Crystals of three elements: elastic constant C33, elastic constant C44, formation energy and shear modulus

This table gives elastic constant C33, elastic constant C44, formation energy and shear modulus for 12 crystals of three elements, all values calculated with PET-OMat-S+D3(BJ) in UPET 0.3.1.

| crystal | structure | C33 (GPa) | C44 (GPa) | formation energy (eV/atom) | shear modulus (GPa) |
|---|---|---|---|---|---|
| Si3GeC4 | P3m1 | 518.38 | 149.16 | -0.137 | 175.93 |
| B4AsP3 | R3m | 377.25 | 132.13 | -0.334 | 143.88 |
| Ga5CuS8 | P-42m | 74.01 | 41.76 | -0.740 | 33.28 |
| GaAlSb2 | R3m | 102.23 | 25.48 | -0.071 | 29.25 |
| PtSn2S6 | P-3m1 | 29.23 | 14.06 | -0.516 | 26.50 |
| Ga2InSb3 | P3m1 | 88.76 | 20.48 | -0.049 | 23.13 |
| Be2PI | P3m1 | 46.83 | 5.88 | -0.250 | 20.06 |
| ZnSnS3 | R-3 | 37.47 | 5.90 | -0.578 | 17.62 |
| Ga4Te3Se | P3m1 | 20.84 | 9.18 | -0.354 | 15.18 |
| CdHg4Te5 | I-4m2 | 50.45 | 20.60 | -0.137 | 13.91 |
| BiSbI6 | R-3 | 17.86 | 5.75 | -0.732 | 7.12 |
| TiPbBr6 | R3 | 20.33 | 6.51 | -1.340 | 6.19 |

A higher formation energy tends to go with a higher elastic constant C33. Although the formation energy of Ga4Te3Se is higher than that of Ga5CuS8 (-0.354 eV/atom against -0.740 eV/atom), its elastic constant C33 is lower (20.84 GPa against 74.01 GPa). Ga2InSb3 and Si3GeC4 also depart from the tendency: Ga2InSb3 has the higher formation energy (-0.049 eV/atom against -0.137 eV/atom), yet its elastic constant C33 is lower (88.76 GPa against 518.38 GPa). The highest formation energy, -0.049 eV/atom, belongs to Ga2InSb3, the lowest, -1.340 eV/atom, to TiPbBr6.